The table below lists the surface energy and density of states near the Fermi level of 8 films with (001) faces that contain arsenic, all calculated with PBEsol in GPAW.

```
crystal          crystal structure    film  surface energy (J/m²)  DOS within 0.2 eV of the Fermi level (states/eV per atom)
TaGaAs(001)                     C2  18.0 Å                    1.8                                                        0.5
MnAs(001)                     Pnma  11.9 Å                    1.7                                                        0.7
AlAs(001)                rock salt  15.8 Å                    0.5                                                        0.4
Y2Al3As2(001)                 C2/m   7.0 Å                    0.7                                                        0.4
RuAs(001)                     Pnma  12.7 Å                    1.7                                                        0.7
LuNi4As2(001)             P4_2/mnm   3.7 Å                    1.7                                                        0.8
Mn2AgPdAs2(001)              P-4m2   6.5 Å                    0.7                                                        0.3
PtAs2(001)                    C2/m  11.0 Å                    0.8                                                        0.4
```

Of all the crystals listed, LuNi4As2(001) has the highest density of states near the Fermi level (0.8 states/eV per atom) and Mn2AgPdAs2(001) the lowest (0.3 states/eV per atom). On the whole, crystals with a higher surface energy also tend to have a higher density of states near the Fermi level, although the trend is not without exceptions. TaGaAs(001) and LuNi4As2(001) run against this tendency. Although the surface energy of TaGaAs(001) is higher, 1.8 J/m² as against 1.7 J/m², its density of states near the Fermi level (0.5 states/eV per atom) is lower than that of LuNi4As2(001) (0.8 states/eV per atom).